## Calculated minimum direct gap and formation energy of crystals of three elements

The table lists the minimum direct gap and formation energy of 8 crystals of three elements, calculated with SOGGA11 in VASP 6.6.1. The mean atomic mass was obtained from the formula of each crystal, not calculated.

| crystal | structure | mean atomic mass (u) | minimum direct gap (eV) | formation energy (eV/atom) |
|---|---|---|---|---|
| Hf3SnO8 | P2 | 65.2 | 4.166 | -2.7398 |
| ScAlN2 | P4/nmm | 25.0 | 0.416 | -1.4619 |
| Hf3SnS8 | P2 | 75.9 | 0.914 | -1.0878 |
| ScGaN2 | P4/nmm | 35.7 | 0.608 | -0.8683 |
| Ba2AuP | Heusler | 125.7 | 0.924 | -0.8415 |
| Sr2AuP | Heusler | 100.8 | 0.916 | -0.8290 |
| ScInN2 | P4/nmm | 46.9 | 0.819 | -0.7325 |
| B3PN2 | Imm2 | 15.2 | 0.302 | -0.4976 |

In most cases, the larger the minimum direct gap, the higher the mean atomic mass. Hf3SnO8 runs against this trend: its minimum direct gap is larger than that of Sr2AuP (4.166 eV against 0.916 eV), yet its mean atomic mass is lower (65.2 u against 100.8 u). The mean minimum direct gap is 0.536 eV among the 4 crystals that contain nitrogen and 1.730 eV among the rest. Hf3SnS8 and Ba2AuP have nearly the same minimum direct gap, 0.914 eV and 0.924 eV, but their mean atomic mass differs clearly, 75.9 u against 125.7 u.